Crystals of space group Pmm2: estimated Vickers hardness and longitudinal speed of sound

This table lists the estimated Vickers hardness and longitudinal speed of sound of 13 crystals of space group Pmm2. The values were calculated with PBEsol in VASP.

\begin{tabular}{lrr}
\hline
crystal & estimated Vickers hardness (GPa) & longitudinal speed of sound (km/s) \\
\hline
Ga4Sb3P & 5.2 & 4.382 \\
AlIn5P6 & 5.2 & 5.096 \\
Al2In2SbAsP2 & 4.9 & 4.924 \\
Al2GaBSb4 & 4.9 & 4.589 \\
Al4As3P & 6.2 & 6.206 \\
GaInSbAs & 4.2 & 4.013 \\
In4SbAs3 & 3.6 & 3.858 \\
SiGe2Sn & 6.1 & 4.903 \\
Al4SbAs3 & 5.5 & 5.447 \\
BPC2 & 39.5 & 13.551 \\
In4SbAsP2 & 4.0 & 4.168 \\
Ga4SbAs3 & 5.8 & 4.592 \\
AlGaSbP & 5.6 & 5.209 \\
\hline
\end{tabular}

Of all crystals in the table, BPC2 has the highest estimated Vickers hardness, at 39.5 GPa. In4SbAs3 has the lowest estimated Vickers hardness, at 3.6 GPa. Crystals with a higher estimated Vickers hardness tend to have a higher longitudinal speed of sound as well. This is a general trend and not a strict rule.

One exception can be seen when SiGe2Sn is compared with Al4SbAs3. SiGe2Sn has the higher estimated Vickers hardness, 6.1 GPa against 5.5 GPa. But its longitudinal speed of sound is lower, 4.903 km/s against 5.447 km/s. I split the table into two groups. The 9 crystals that contain antimony have a mean estimated Vickers hardness of 4.9 GPa. For the rest, the mean is 14.2 GPa. The crystals Al4SbAs3 5.5 GPa, Ga4SbAs3 5.8 GPa, In4SbAs3 3.6 GPa differ in only one element. The estimated Vickers hardness does not follow a simple trend down the group.